### Values of density and Young's modulus in crystals of space group Pm

Here are 15 crystals of space group Pm with their density and Young's modulus. The values were calculated with SevenNet-l3i5, using SevenNet.

```
crystal        density (g/cm³)  Young's modulus (GPa)
Si3Ge3Sn2                4.450                     70
YSc6AlN8                 4.432                    212
MgZn7Se8                 4.789                     52
Pd3PtGe4                 9.953                     67
Si2Ge11Sn3               4.938                     61
Ni3IrSi4                 7.749                    136
La2MnCoSiGe              6.598                     57
Mg5Zn3Cd2Te10            4.515                     37
ScZn2Al2InO8             4.926                    165
Hf2NiPtSi4               9.207                     95
Mg2ZnAl2Si3N8            3.503                    242
Mg3CdNi2Te6              4.928                     32
SrPbS2O6                 4.959                     54
PtRuSiGe                10.854                    116
Hf2TiMoSi4               8.046                    193
```

Mg2ZnAl2Si3N8 has the highest Young's modulus in the table, at 242 GPa. The lowest Young's modulus belongs to Mg3CdNi2Te6, at 32 GPa. In this table the Young's modulus and the density show no clear relation to each other. The 3 crystals that contain aluminium have a mean Young's modulus of 206 GPa, the others one of 81 GPa.